The table below lists the electron affinity and ionisation energy of 6 sheets that contain oxygen, calculated with LAK in VASP 6.6.1. All calculations start from structures relaxed beforehand with rev-vdW-DF2.

```
crystal,form,electron affinity (eV),ionisation energy (eV)
PdSeO3,single layer,3.986,5.5
PbO,2 layers,1.993,4.4
ZnPtO2,2 layers,4.702,5.9
ScHO2,2 layers,0.822,5.6
PbC2O4,single layer,2.633,6.1
PbHClO,2 layers,2.567,6.2
```

Of all entries, PbHClO shows the highest ionisation energy and PbO the lowest, with values of 6.2 eV and 4.4 eV. Knowing the electron affinity of a crystal in this table gives no clear indication of its ionisation energy.